Table of longitudinal speed of sound, Debye temperature, Young's modulus and formation energy for crystals of space group Pm

Calculations with MACE-MPA-0 in MACE gave the longitudinal speed of sound, Debye temperature, Young's modulus and formation energy listed here for 11 crystals of space group Pm.

| crystal | longitudinal speed of sound (km/s) | elastic Debye temperature (K) | Young's modulus (GPa) | formation energy (eV/atom) |
|---|---|---|---|---|
| GaIn3Sb3P | 3.70 | 202 | 51.18 | -0.127 |
| GaIn5SbAs4P | 3.88 | 218 | 55.54 | -0.208 |
| Sc2GaAsN4 | 5.21 | 373 | 83.66 | -0.828 |
| Al2Ni2Cu3Ag3 | 4.43 | 300 | 101.23 | 0.085 |
| Co2NiIrGe4 | 4.85 | 351 | 164.80 | -0.271 |
| CoPd3Si4 | 5.76 | 413 | 171.00 | -0.538 |
| ZrHfCoP | 4.98 | 353 | 172.29 | -0.945 |
| Ni4Si3Ge | 6.20 | 471 | 183.48 | -0.457 |
| ZrTi3Si3Ge | 7.09 | 533 | 211.32 | -0.744 |
| Nb3Pt4WSi4 | 5.50 | 350 | 225.24 | -0.684 |
| HfTiMoN3 | 6.31 | 495 | 266.35 | -1.283 |

The highest formation energy in the table belongs to Al2Ni2Cu3Ag3, at 0.085 eV/atom, and the lowest to HfTiMoN3, at -1.283 eV/atom. Where the formation energy is higher, the Debye temperature is mostly lower. The tendency does not hold for Ni4Si3Ge and ZrHfCoP. Although the formation energy of Ni4Si3Ge, -0.457 eV/atom, is higher than that of ZrHfCoP, -0.945 eV/atom, its Debye temperature of 471 K is higher than the 353 K of ZrHfCoP. Of the crystals, 3 contain nickel. Their mean formation energy is -0.214 eV/atom, compared with -0.670 eV/atom for the remainder.

Whether each of these crystals can be made is not shown by such calculations. Some exist only on paper.